# Results for crystals of space group Immm: Poisson's ratio, formation energy and Debye temperature

Scope: 15 crystals of space group Immm. Quantities: Poisson's ratio, formation energy and Debye temperature. Method: MACE-MPA-0, run in MACE 0.3.16.

```
crystal    Poisson's ratio  formation energy (eV/atom)  elastic Debye temperature (K)
Hf3Ti2C5             0.201                      -0.920                          634.7
Y3As2P               0.230                      -1.581                          367.0
Lu2In3N5             0.239                      -0.642                          465.6
Zr2AlSi2             0.239                      -0.753                          520.0
VW2Si6               0.241                      -0.389                          630.0
Y3In2N5              0.248                      -0.939                          510.4
Si2GeSnO8            0.252                      -2.197                          786.4
LuAl2N3              0.264                      -1.321                          637.2
Rh2Ru                0.265                       0.029                          521.2
Co5NiPt2             0.281                      -0.027                          431.5
Hf2TeN2              0.305                      -1.507                          262.3
Ni4Rh                0.307                       0.026                          464.1
CoNi5Pt2             0.308                      -0.027                          400.3
Hf2TiO6              0.386                      -3.402                          402.3
In3Au                0.436                      -0.073                           90.6
```

Sorting by Poisson's ratio gives no clear ordering of the formation energy. Of all entries, Rh2Ru has the highest formation energy (0.029 eV/atom). The lowest belongs to Hf2TiO6 (-3.402 eV/atom).